This table covers maximum atomic spin moment and density of states near the Fermi level for 7 films that contain copper. The numbers come from calculations. They were run in GPAW with PBE.

| crystal | crystal structure | film | max. spin moment of an atom (μB) | DOS within 0.2 eV of the Fermi level (states/eV per atom) |
|---|---|---|---|---|
| Co2Cu4Ag(100) | C2/m | 10.5 Å | 1.784 | 0.76 |
| CoNiCu(110) | I4mm | 8.8 Å | 1.883 | 1.05 |
| NiCu(11-20) | R-3m | 5.0 Å | 0.541 | 1.25 |
| BaCoCuAs2(100) | I-4m2 | 4.1 Å | 0.119 | 0.67 |
| CoCu(10-10) | NiAs type | 8.6 Å | 1.706 | 0.99 |
| Ti2Al3Co5Cu5(100) | – | 7 Å, Ti at the surface | 1.235 | 0.80 |
| CoCu3(110) | Fm-3m | 8.1 Å | 1.607 | 1.12 |

There is no clear trend between the maximum atomic spin moment and the density of states near the Fermi level. High and low values are mixed. CoNiCu(110) has the largest maximum atomic spin moment in the table, at 1.883 μB. BaCoCuAs2(100) has the smallest, at 0.119 μB.